# Crystals that contain gallium, calculated band gaps

Below are calculated values of the band gaps for 12 crystals that contain gallium. The method throughout was HSE06@PBE, run in GPAW. These runs used structures relaxed previously with LDA. The mean atomic mass is not a calculated result. It follows directly from the formula.

```
crystal    structure  band gap (eV)  mean atomic mass (u)
GaPO4         P3_121          6.807                  27.4
AlGaO3           R3c          5.998                  28.9
LiGaO2        Pna2_1          5.276                  27.2
GaAlN2            Pm          4.450                  31.2
Ga2S3           Imm2          2.703                  47.1
Ga2InP3           Cc          2.229                  57.9
Al2GaP3         P3m1          2.226                  36.1
Al4GaAs5        Imm2          2.035                  55.2
Al3Ga4As7         Cm          1.948                  63.2
GaInN2        Pmc2_1          1.687                  53.1
GaBP2            R3m          1.074                  35.6
AlGaSbP         P3m1          0.949                  62.4
```

Of the crystals listed, GaPO4 has the largest band gap, at 6.807 eV, whilst AlGaSbP has the smallest, at 0.949 eV. There is a general tendency in the table for a higher mean atomic mass to go with a smaller band gap, although it does not hold for every pair.

Ga2InP3 goes against this: its mean atomic mass is higher than that of GaBP2 (57.9 u against 35.6 u), yet its band gap is larger (2.229 eV against 1.074 eV). The 3 crystals that contain oxygen have a mean band gap of 6.027 eV, against 2.145 eV for the others.